The following table contains calculated values of volume per atom, density and minimum direct gap for 10 crystals that contain zirconium. The calculations were carried out in SIESTA with revPBE. The mean atomic mass in the table is not a result of the calculations. It follows directly from the formula. With revPBE, the volume is usually overestimated slightly. As a result, the density is usually slightly too low.

```
crystal      structure  volume per atom (Å³)  density (g/cm³)  minimum direct gap (eV)  mean atomic mass (u)
ZrHfPb2O6       P4/mmm                  14.8            8.759                      2.3                    78
ZrHfPb2O6        Fm-3m                  14.8            8.761                      2.3                    78
ZrHfTiPb3O9       P3m1                  14.3            8.360                      2.8                    72
Ba2ZrTiO6        Fm-3m                  14.3            5.925                      2.2                    51
ZrTiPb2O6        Fm-3m                  13.8            7.827                      2.4                    65
ZrSiC2          P6_3mc                  13.7            4.350                      1.0                    36
ZrO2            rutile                  13.2            5.150                      3.5                    41
ZrHfN2F2         P-4m2                  11.9            7.835                      3.6                    56
ZrO2          P4_2/nmc                  11.8            5.787                      4.0                    41
Zr3HfO8           R-3m                  11.3            7.077                      3.6                    48
```

A larger volume per atom mostly goes with a smaller minimum direct gap in this table, but not in every case. Not all crystals follow the trend, as ZrHfPb2O6 (P4/mmm) and ZrSiC2 show. The volume per atom is larger for ZrHfPb2O6 (P4/mmm) (14.8 Å³ versus 13.7 Å³), but the minimum direct gap of ZrHfPb2O6 (P4/mmm), 2.3 eV, is larger than that of ZrSiC2, 1.0 eV. The largest minimum direct gap in the table is found for ZrO2 (P4_2/nmc) (4.0 eV), and the smallest minimum direct gap for ZrSiC2 (1.0 eV).